Below are calculated values for 6 scandium vacancies in crystals that contain nitrogen. The table gives the maximum shift of a host atom, defect formation energy and outward shift of the neighbours, computed with r2SCAN in the unnamed code.

```
crystal        crystal structure                                      defect  max. shift of a host atom (Å)  defect formation energy (eV)  mean outward shift of neighbours (Å)
Sc8Al2GaInN12                P-1  Sc vacancy (site 1 of 4), cell of 23 atoms                          0.150                          9.70                                 0.112
Sc5GaN6                    P-3m1  Sc vacancy (site 3 of 3), cell of 47 atoms                          0.120                         10.38                                 0.119
Sc5InN6                     P2/m  Sc vacancy (site 2 of 3), cell of 23 atoms                          0.126                         10.14                                 0.123
YSc3AlN5                      Cm  Sc vacancy (site 1 of 3), cell of 49 atoms                          0.227                          9.48                                 0.152
Sc3GeN2                 P6_3/mmc  Sc vacancy (6-fold site), cell of 35 atoms                          0.167                          4.57                                 0.165
YScInN3                     I4mm                Sc vacancy, cell of 29 atoms                          0.374                          9.38                                 0.237
```

As a tendency, the maximum shift of a host atom is smaller in crystals whose defect formation energy is higher. The Sc vacancy in YSc3AlN5 and the Sc vacancy in Sc3GeN2 break the tendency. With 9.48 eV, the Sc vacancy in YSc3AlN5 has a higher defect formation energy than the Sc vacancy in Sc3GeN2, which has 4.57 eV. Yet the maximum shift of a host atom of the Sc vacancy in YSc3AlN5, 0.227 Å, is larger than that of the Sc vacancy in Sc3GeN2, 0.167 Å. The Sc vacancy in YSc3AlN5 and the Sc vacancy in YScInN3 are close in defect formation energy, at 9.48 eV and 9.38 eV. In maximum shift of a host atom they are far apart, at 0.227 Å and 0.374 Å. The highest defect formation energy belongs to the Sc vacancy in Sc5GaN6, at 10.38 eV. The lowest belongs to the Sc vacancy in Sc3GeN2, at 4.57 eV.

The defects carry no charge. Their energies refer to the pure elements as the source and sink of atoms.